We calculated the density, elastic constant C44 and minimum optical phonon frequency of 18 crystals of space group I-4m2 with r2SCAN, using VASP 6.6.1, and collected the results in the table below. Unlike the other columns, the mean atomic mass was derived from the formula rather than calculated.

| crystal | mean atomic mass (u) | density (g/cm³) | C44 (GPa) | min. optical phonon at Γ (cm⁻¹) |
|---|---|---|---|---|
| ScAl2N3 | 23 | 3.3 | 84.86 | 213.53 |
| GaB2PN2 | 25 | 4.3 | 197.72 | 193.75 |
| Al3P2N | 26 | 2.6 | 78.97 | 141.16 |
| Al3AsP2 | 36 | 2.8 | 64.37 | 116.41 |
| Al3As2P | 44 | 3.3 | 61.13 | 101.17 |
| Mg3Be2Se4S | 44 | 3.4 | 27.57 | 49.27 |
| Be4CdSe3S2 | 45 | 4.1 | 46.11 | 50.19 |
| Mg4CdSe3S2 | 51 | 3.4 | 26.84 | 43.31 |
| Si2Sn | 58 | 3.9 | 58.84 | 70.39 |
| Al3SbAs2 | 59 | 3.9 | 51.14 | 79.83 |
| AlGa2As3 | 65 | 4.7 | 57.97 | 74.19 |
| Be2Cd3Se4S | 70 | 5.1 | 25.33 | 26.28 |
| AlIn2As3 | 80 | 5.0 | 43.34 | 55.15 |
| In3As2N | 85 | 6.0 | 38.20 | 45.32 |
| In3As2P | 88 | 5.3 | 40.86 | 54.02 |
| Cd3Se2S | 88 | 5.3 | 23.11 | 40.16 |
| GaIn2Sb2P | 96 | 5.3 | 37.99 | 46.26 |
| Cd2HgTe3 | 135 | 6.3 | 19.88 | 23.96 |

Of the crystals listed, GaB2PN2 had the highest elastic constant C44 (197.72 GPa) and Cd2HgTe3 the lowest (19.88 GPa). In general, a higher minimum optical phonon frequency went together with a higher elastic constant C44, although not in every case. The tendency did not hold for Mg3Be2Se4S compared with In3As2N: with a higher minimum optical phonon frequency (49.27 cm⁻¹ against 45.32 cm⁻¹), Mg3Be2Se4S had a lower elastic constant C44, 27.57 GPa against 38.20 GPa. Grouping the crystals showed a mean elastic constant C44 of 99.94 GPa for the 4 that contain nitrogen, against 41.75 GPa for all others.